I calculated the volume per atom and formation energy of 9 crystals that contain indium with SevenNet-0+D3(BJ), using SevenNet 0.13.0, and the values are collected below. The mean atomic mass is not a calculated result but follows from the formula.

| crystal | structure | mean atomic mass (u) | volume per atom (Å³) | formation energy (eV/atom) |
|---|---|---|---|---|
| InTe | R3m | 121.21 | 35.4 | −0.2758 |
| In2HgTe4 | I-4 | 134.38 | 34.6 | −0.2574 |
| Cs2InAgBr6 | Fm-3m | 96.79 | 33.9 | −1.4027 |
| AlGa2InSbAs3 | P3m1 | 78.47 | 25.5 | −0.2197 |
| InAsO4 | P3_121 | 42.29 | 15.0 | −1.3886 |
| Y2InCu3O6 | C2/m | 48.27 | 14.9 | −1.9710 |
| InCuO2 | P6_3/mmc | 52.59 | 13.9 | −1.1723 |
| Sc2AlInN4 | Pmma | 35.97 | 11.0 | −1.2833 |
| AlInO3 | I4/mcm | 37.96 | 10.2 | −2.2177 |

At the top of the range in volume per atom is InTe with 35.4 Å³, at the bottom AlInO3 with 10.2 Å³. In general, where the volume per atom is larger, the mean atomic mass tends to be higher too. Compared with InCuO2, InAsO4 has a larger volume per atom (15.0 Å³ against 13.9 Å³) and still a mean atomic mass that is lower (42.29 u against 52.59 u). Averaged over the 4 crystals that contain oxygen, the volume per atom is 13.5 Å³, against 28.1 Å³ for the rest.